Using CP2K 2026.2, the Poisson's ratio and mean nearest-neighbour distance were calculated at the PBE level for 10 crystals that contain aluminium, and the values are summarised in the following table. Unlike the other columns, the mean atomic mass is obtained from the formula rather than from the calculations.

```
crystal      structure  Poisson's ratio  mean nearest-neighbour distance (Å)  mean atomic mass (u)
Sc4Al3Ru         Im-3m             0.25                                 2.89                 45.23
TiAlCoAg          P4mm             0.33                                 2.58                 60.41
Al2NiCu         P4/mmm             0.31                                 2.53                 44.05
AlGaCu    half-Heusler             0.30                                 2.51                 53.42
AlGaSbP           Pmm2             0.24                                 2.50                 62.36
Al2AsP           P-4m2             0.25                                 2.43                 39.96
AlP        zinc blende             0.26                                 2.39                 28.98
LaAlO3            R-3c             0.23                                 2.04                 42.78
AlN        zinc blende             0.23                                 1.91                 20.49
AlB2N3           I-4m2             0.19                                 1.66                 15.10
```

The highest Poisson's ratio in the table is that of TiAlCoAg (0.33), and the lowest is that of AlB2N3 (0.19). The mean nearest-neighbour distance and the Poisson's ratio broadly increase together across the table. Sc4Al3Ru and AlGaCu depart from this pattern: with 2.89 Å against 2.51 Å, Sc4Al3Ru has the larger mean nearest-neighbour distance, yet its Poisson's ratio of 0.25 is lower than the 0.30 found for AlGaCu. With mean nearest-neighbour distances of 2.53 Å and 2.50 Å, Al2NiCu and AlGaSbP are nearly matched, but the Poisson's ratio of Al2NiCu is 0.31 and that of AlGaSbP is 0.24.